### Computed c-axis product of resistivity and mean free path, volume per atom, lattice parameter c and basal-plane Drude plasma energy for a set of crystals of the CdI2 type

This table summarises the c-axis product of resistivity and mean free path, volume per atom, lattice parameter c and basal-plane Drude plasma energy of 15 crystals of the CdI2 type. Each value comes from an r2SCAN calculation run in the unnamed code.

```
crystal  c-axis product of resistivity and mean free path (×10⁻¹⁶ Ω m²)  volume per atom (Å³)  c (Å)  basal-plane Drude plasma energy (eV)
TaW2                                                              9.011                 16.45  2.782                                 7.163
Ag2O                                                             11.439                 14.20  4.881                                 4.541
Ag2H                                                             12.685                 12.56  5.012                                 5.863
TiMo2                                                             7.330                 15.72  2.806                                 5.888
Sn2O                                                             22.117                 19.67  6.698                                 8.930
Al2Pt                                                             9.139                 15.32  6.204                                 6.306
BaSi2                                                            33.407                 25.56  5.378                                 3.697
Cu2Ru                                                             9.197                 12.37  6.359                                 7.446
Cu2Pt                                                            11.088                 13.01  6.300                                 7.850
Sc2C                                                             39.669                 18.04  5.661                                 2.920
AsTe2                                                             6.545                 28.00  5.485                                 8.838
Ti2C                                                             24.515                 13.28  4.915                                 3.869
Hf2C                                                             24.587                 16.46  5.302                                 4.476
Nb2B                                                             14.470                 14.72  5.029                                 5.166
Ag2F                                                            100.710                 14.82  5.726                                 5.619
```

The largest volume per atom in the table belongs to AsTe2, at 28.00 Å³, and the smallest to Cu2Ru, at 12.37 Å³. Within this set, knowing the c-axis product of resistivity and mean free path of a crystal says little about its volume per atom.